Calculated formation energies for crystals with the antifluorite structure that contain carbon

The rows hold 6 crystals with the antifluorite structure that contain carbon. Their formation energies are calculated values, obtained with RPA@r2SCAN in VASP 6.6.1. All crystal structures had been relaxed with r2SCAN before these calculations. Mean atomic mass comes from the formula alone, not from the calculations.

```
crystal,mean atomic mass (u),formation energy (eV/atom)
Mg2C,20.21,0.0850
Be2C,10.01,-0.3641
Ca2C,30.72,0.2740
Sn2C,83.14,1.3915
Cu2C,46.37,0.9222
Hg2C,137.73,1.5169
```

Sorted by mean atomic mass, the crystals fall in exactly the same order as sorted by formation energy. Down one group of the periodic table: Be2C −0.3641 eV/atom, Mg2C 0.0850 eV/atom, Ca2C 0.2740 eV/atom. The formation energy rises at each step.